This memo covers 15 crystals of space group Pm. Their volume per atom, Young's modulus, density and transverse speed of sound come from PET-MAD-S 1.6 calculations run in UPET and are given in the table that follows.

<table>
<tr><th>crystal</th><th>volume per atom (Å³)</th><th>Young's modulus (GPa)</th><th>density (g/cm³)</th><th>transverse speed of sound (km/s)</th></tr>
<tr><td>In5AgAu4</td><td>22.07</td><td>32.6</td><td>11.060</td><td>1.02</td></tr>
<tr><td>In3Ag3BiSb</td><td>24.58</td><td>31.7</td><td>8.433</td><td>1.16</td></tr>
<tr><td>Hg6TeSe3S2</td><td>29.41</td><td>34.5</td><td>7.679</td><td>1.28</td></tr>
<tr><td>Cd6TeSe3S2</td><td>28.60</td><td>40.9</td><td>5.338</td><td>1.68</td></tr>
<tr><td>Ga2Au2SeS3</td><td>19.19</td><td>84.8</td><td>7.662</td><td>2.06</td></tr>
<tr><td>Ga3In3Sb5P</td><td>30.29</td><td>64.9</td><td>5.453</td><td>2.16</td></tr>
<tr><td>InBSbAs</td><td>22.86</td><td>82.2</td><td>5.854</td><td>2.32</td></tr>
<tr><td>AlIn4SbAsP3</td><td>26.84</td><td>73.3</td><td>4.801</td><td>2.43</td></tr>
<tr><td>Al2In8SbAs3P6</td><td>26.24</td><td>75.2</td><td>4.763</td><td>2.47</td></tr>
<tr><td>TiPt3Si4</td><td>15.21</td><td>165.5</td><td>10.170</td><td>2.48</td></tr>
<tr><td>ZrIr3Si3Ge</td><td>15.74</td><td>189.7</td><td>10.874</td><td>2.59</td></tr>
<tr><td>HfTiSiGe</td><td>16.49</td><td>199.9</td><td>8.235</td><td>3.12</td></tr>
<tr><td>Al3InAs2N2</td><td>17.29</td><td>124.5</td><td>4.486</td><td>3.29</td></tr>
<tr><td>V2W2Si5Ge3</td><td>13.56</td><td>345.1</td><td>8.448</td><td>4.17</td></tr>
<tr><td>Si5SnN8</td><td>11.30</td><td>244.6</td><td>3.897</td><td>4.94</td></tr>
</table>

In most rows, a higher transverse speed of sound is paired with a higher Young's modulus. Treat this as a tendency, not a rule. When AlIn4SbAsP3 and Ga2Au2SeS3 are compared, the tendency is reversed: AlIn4SbAsP3 has the higher transverse speed of sound, 2.43 km/s against 2.06 km/s, yet its Young's modulus is lower, 73.3 GPa against 84.8 GPa. The transverse speed of sound spans a range from 1.02 km/s for In5AgAu4 up to 4.94 km/s for Si5SnN8.